### Computed minimum direct gaps for crystals that contain tin

The table lists the minimum direct gaps of 9 crystals that contain tin, calculated with LDA in VASP 6.6.1. Structural relaxation preceded these calculations and used PBEsol. The column of mean atomic mass is fixed by the composition and does not depend on the calculations.

| crystal | structure | minimum direct gap (eV) | mean atomic mass (u) |
|---|---|---|---|
| HfTiSn2O6 | Pmm2 | 1.470 | 55.98 |
| BaCaSn2O6 | P4/mmm | 2.029 | 51.08 |
| GeSnO4 | I4_1md | 1.065 | 42.56 |
| PtSnS4 | Imma | 0.885 | 73.67 |
| MgSnO2 | P2_1/m | 2.256 | 43.75 |
| Si2Ge3SnN8 | Pm | 2.284 | 36.06 |
| CaSnF6 | R-3 | 5.536 | 34.10 |
| SnC | zinc blende | 0.862 | 65.36 |
| SnF2 | P4_12_12 | 3.676 | 52.24 |

No crystal in the table exceeds CaSnF6 in minimum direct gap, at 5.536 eV, and none falls below SnC, at 0.862 eV. Ordered by minimum direct gap, the crystals fall roughly into the reverse order of mean atomic mass. The trend does not hold for SnF2 relative to GeSnO4. The minimum direct gap is larger for SnF2 (3.676 eV) than for GeSnO4 (1.065 eV), while the mean atomic mass is higher for SnF2 (52.24 u) than for GeSnO4 (42.56 u).